## Calculated shear modulus, Debye temperature and band gap for crystals that contain lithium

The table below lists shear modulus, Debye temperature and band gap for 10 crystals that contain lithium, all calculated with vdW-DF-cx in SIESTA.

| crystal | shear modulus (GPa) | elastic Debye temperature (K) | band gap (eV) |
|---|---|---|---|
| Li4H3I (Pm-3m) | 18.8 | 396.00 | 3.5 |
| Li4HI3 (Pm-3m) | 16.4 | 246.05 | 3.3 |
| NaLi2As (Heusler) | 22.7 | 368.98 | 1.2 |
| LiZrAlPd (F-43m) | 71.1 | 450.93 | 0.8 |
| LiTiAlPd (F-43m) | 75.0 | 504.81 | 0.8 |
| LiHfAlPd (F-43m) | 71.5 | 384.61 | 0.7 |
| LiIn2Pt (Heusler) | 29.6 | 219.84 | 0.0 |
| Li2SnPb (P4/mmm) | 14.5 | 177.94 | 0.0 |
| LiIn2Ir (Heusler) | 39.2 | 252.12 | 0.0 |
| LiMgPdSn (F-43m) | 38.5 | 320.29 | 0.0 |

There is a tendency for Debye temperature and shear modulus to rise together: where the Debye temperature is higher, the shear modulus is usually higher too. Against the tendency, Li4H3I and LiIn2Ir stand the other way round in shear modulus: Li4H3I has the higher Debye temperature (396.00 K vs. 252.12 K), but a shear modulus of 18.8 GPa, which is lower than 39.2 GPa. The Debye temperature goes down steadily along LiTiAlPd 504.81 K, LiZrAlPd 450.93 K, LiHfAlPd 384.61 K, as one element moves down its group. Splitting the table, the 3 crystals that contain aluminium average 446.78 K in Debye temperature, and the others 283.03 K.